**Calculated band gap, density and volume per atom in crystals of space group P4/nmm that contain tellurium**

Each row holds one of 8 crystals of space group P4/nmm that contain tellurium. The columns give band gap, density and volume per atom. The values come from calculations with PBE in GPAW 26.7.0.

| crystal | band gap (eV) | density (g/cm³) | volume per atom (Å³) |
|---|---|---|---|
| CsNaTe | 1.2 | 3.42 | 45.863 |
| RbCuTe | 0.6 | 5.06 | 30.268 |
| NaAuTe | 0.0 | 7.43 | 25.895 |
| GaAuTe2 | 0.0 | 8.72 | 24.858 |
| ZrSnTe | 0.0 | 7.61 | 24.537 |
| ZrSiTe | 0.0 | 6.00 | 22.780 |
| ZrGeTe | 0.0 | 7.38 | 21.859 |
| CuBiTeO | 0.0 | 8.65 | 19.962 |

The volume per atom ranges from 19.962 Å³ for CuBiTeO to 45.863 Å³ for CsNaTe. In most pairs of crystals, the one with the larger band gap also has the larger volume per atom.